## Elastic constant C11, density of states near the Fermi level and elastic constant C44 of crystals of space group P6/mmm that contain boron: Calculated Values

The elastic constant C11, density of states near the Fermi level and elastic constant C44 of 9 crystals of space group P6/mmm that contain boron were computed in GPAW 26.7.0 at the r2SCAN level and are listed here.

```
crystal,C11 (GPa),DOS within 0.2 eV of the Fermi level (states/eV per atom),C44 (GPa)
MnB2,464.9,0.42,82
WB2,634.9,0.44,142
MoB2,616.6,0.48,155
YB2,368.0,0.29,168
ScB2,508.3,0.28,186
TaB2,621.1,0.33,219
VB2,707.3,0.38,224
NbB2,609.5,0.32,225
HfB2,621.7,0.10,271
```

Crystals with a higher elastic constant C44 mostly have a lower density of states near the Fermi level. Compare VB2 with YB2: the elastic constant C44 is 224 GPa against 168 GPa, while the density of states near the Fermi level is 0.38 states/eV per atom against 0.29 states/eV per atom, so VB2 has the higher density of states near the Fermi level despite the higher elastic constant C44. Replacing one element by the next heavier one in its group does not shift the density of states near the Fermi level steadily: VB2 0.38 states/eV per atom, NbB2 0.32 states/eV per atom, TaB2 0.33 states/eV per atom. Of all entries, MoB2 reaches the highest density of states near the Fermi level (0.48 states/eV per atom) and HfB2 the lowest (0.10 states/eV per atom).